# Calculated density and volume per atom of crystals of space group Fm-3m

Calculated values of density and volume per atom are given for 7 crystals of space group Fm-3m. All calculations were carried out in VASP at the RPBE level.

| crystal | density (g/cm³) | volume per atom (Å³) |
|---|---|---|
| GaSb3 | 6.9 | 26.34 |
| Ti3Al | 4.1 | 17.14 |
| Zr3Ge | 6.9 | 20.89 |
| YbH3 | 8.6 | 8.50 |
| SnTe3 | 7.0 | 29.85 |
| Mg3Sb | 3.3 | 24.75 |
| Fe3Cl | 6.1 | 13.91 |

No clear relation between volume per atom and density is apparent in this table. The density is given by the mean atomic mass divided by the volume per atom. With the mass in u and the volume in Å³, the quotient is multiplied by 1.6605 to obtain g/cm³. The lowest density was calculated for Mg3Sb, 3.3 g/cm³, whereas YbH3 reaches the highest density in the set, 8.6 g/cm³.